Outward shift of the neighbours and maximum shift of a host atom of point defects in crystals that contain zirconium

We ran PBEsol calculations in VASP for 15 point defects in crystals that contain zirconium and report their outward shift of the neighbours and maximum shift of a host atom in the following table.

| crystal | crystal structure | defect | mean outward shift of neighbours (Å) | max. shift of a host atom (Å) |
|---|---|---|---|---|
| ZrTi3O8 | Cmmm | O vacancy (site 2 of 3), cell of 23 atoms | 0.38 | 0.438 |
| ZrHfTi2O8 | Pm | Ti vacancy (site 1 of 2), cell of 23 atoms | 0.32 | 1.134 |
| ZrCo2Si2 | I4/mmm | Zr-on-Co antisite, cell of 25 atoms | 0.24 | 0.246 |
| Zr3HfO8 | I-42m | Zr vacancy (8-fold site), cell of 23 atoms | 0.13 | 0.284 |
| Zr4Co7Ge6 | Im-3m | Zr-on-Co antisite (6-fold site), cell of 34 atoms | 0.11 | 0.110 |
| ZrN | NiAs type | Zr vacancy, cell of 35 atoms | 0.10 | 0.106 |
| ZrMoN2 | P-6m2 | N vacancy (next to 3 Mo and 2 Zr), cell of 31 atoms | 0.08 | 0.137 |
| ZrHfTiN3 | P3m1 | N vacancy (next to 3 Ti and 3 Zr), cell of 23 atoms | 0.07 | 0.098 |
| Zr2TaC3 | P-3m1 | Zr-on-Ta antisite, cell of 24 atoms | 0.05 | 0.048 |
| ZrHfN2 | I4_1/amd | Zr-on-Hf antisite, cell of 32 atoms | 0.03 | 0.036 |
| Zr2Fe | I4/mcm | Fe vacancy, cell of 23 atoms | 0.02 | 0.034 |
| ZrHfSe4 | I-4m2 | Zr vacancy, cell of 29 atoms | 0.00 | 0.186 |
| Zr2SnC | P6_3/mmc | Sn vacancy, cell of 31 atoms | -0.01 | 0.059 |
| ZrHfO4 | P-4m2 | Hf-on-Zr antisite, +1% biaxial strain in the (001) plane, cell of 24 atoms | -0.02 | 0.020 |
| ZrCoSb | half-Heusler | Co-on-Sb antisite, cell of 24 atoms | -0.05 | 0.048 |

In most cases, the crystal with the larger outward shift of the neighbours also has the larger maximum shift of a host atom. Against the tendency, the maximum shift of a host atom of the N vacancy in ZrHfTiN3 is smaller than that of the Zr vacancy in ZrHfSe4 (0.098 Å against 0.186 Å), even though the N vacancy in ZrHfTiN3 has the larger outward shift of the neighbours (0.07 Å against 0.00 Å). The largest maximum shift of a host atom belongs to the Ti vacancy in ZrHfTi2O8, at 1.134 Å. The smallest belongs to the Hf-on-Zr antisite in ZrHfO4, at 0.020 Å.